### Films that contain titanium compared by surface energy and mean nearest-neighbour distance

The table lists surface energy and mean nearest-neighbour distance for 16 films that contain titanium, calculated at the PET-OMat-S level with UPET 0.3.1.

| crystal | crystal structure | film | surface energy (J/m²) | mean nearest-neighbour distance (Å) |
|---|---|---|---|---|
| Ti3Ta2NbC6(100) | C2/m | 9.3 Å | 3.296 | 2.1337 |
| ZrTiC2(11-20) | R-3m | 8.0 Å | 3.069 | 2.1453 |
| TiTaAlC(10-10) | P-3m1 | 13.3 Å | 2.675 | 2.2918 |
| TiTa2Si2(100) | P4/mbm | 9.9 Å | 2.609 | 2.5303 |
| TiNi4W(100) | C2/m | 3.9 Å | 2.464 | 2.5628 |
| TiSi(001) | Pnma | 9.8 Å | 2.310 | 2.4725 |
| TiNi3(0001) | P6_3/mmc | 18.5 Å | 2.069 | 2.4937 |
| Ti2AlMo(110) | Heusler | 4.4 Å | 1.953 | 2.6011 |
| TiSiGe(110) | C2/c | 7.6 Å | 1.762 | 2.5596 |
| TiMoCS(11-20) | P-6m2 | 6.4 Å | 1.629 | 2.1277 |
| TiNiSi2(100) | Pmmn | 7.7 Å | 1.284 | 2.3497 |
| TiGe2(010) | Fddd | 8.5 Å | 1.260 | 2.6149 |
| TiP(11-20) | P6_3/mmc | 3.5 Å | 1.168 | 2.3998 |
| HfTiO4(100) | P-42_1m | 7.1 Å | 0.955 | 1.9188 |
| TiCrO4(100) | Pmn2_1 | 7.3 Å | 0.954 | 1.8092 |
| Ti2Sb(001) | I4/mmm | 22.2 Å | 0.786 | 2.7916 |

The surface energy is highest for Ti3Ta2NbC6(100), at 3.296 J/m², and lowest for Ti2Sb(001), at 0.786 J/m². The mean nearest-neighbour distance appears unrelated to the surface energy within this set.